Calculated longitudinal speed of sound, density and transverse speed of sound are given below for 9 crystals of space group I4/mmm. All values were obtained with r2SCAN using the unnamed plane-wave code.

```
crystal   longitudinal speed of sound (km/s)  density (g/cm³)  transverse speed of sound (km/s)
La2Sb                                  3.811            6.698                             2.194
La3TeS2                                4.475            5.885                             2.433
TiH2                                   6.823            3.889                             2.498
V7Cu                                   6.160            6.686                             2.649
HfTa3C4                                6.637           14.021                             4.012
CoSi2                                  7.511            5.441                             4.039
HfTi2CN2                               8.039            8.236                             4.893
Ti2VCN2                               10.149            5.536                             6.089
C                                     17.351            3.348                            11.504
```

As a rule, though not always, a higher transverse speed of sound comes with a higher longitudinal speed of sound. V7Cu and TiH2 run against this trend. The transverse speed of sound of V7Cu is higher (2.649 km/s versus 2.498 km/s), while its longitudinal speed of sound is lower (6.160 km/s versus 6.823 km/s). Crystals that contain carbon, of which there are 4, have a mean longitudinal speed of sound of 10.544 km/s. The rest average 5.756 km/s. The longitudinal speed of sound ranges from 3.811 km/s for La2Sb to 17.351 km/s for C.